Calculated formation energy and band gap of crystals that contain boron

For 6 crystals that contain boron, we calculated the formation energy and band gap with PBE in Quantum ESPRESSO, and the results are collected in the table below. From the formula alone, the mean atomic mass is fixed, so it is not a computed result.

```
crystal,structure,mean atomic mass (u),formation energy (eV/atom),band gap (eV)
SrCaLi8B4O12,P2/m,16,-2.45,4.613
Al4Ga3BN8,Pm,27,-0.88,3.033
CuBF4,Cmcm,25,-2.18,1.979
AlGaInBN4,Pm,35,-0.47,1.476
Ti3SiB2,P6_3/mmc,32,-0.45,0.000
Fe3CoB2,Fmm2,41,-0.30,0.000
```

There is a clear tendency for the formation energy to be lower in crystals whose band gap is larger. One departure from this trend involves Al4Ga3BN8 and CuBF4: although the band gap of Al4Ga3BN8 is larger (3.033 eV versus 1.979 eV), its formation energy, -0.88 eV/atom, is higher than that of CuBF4, -2.18 eV/atom.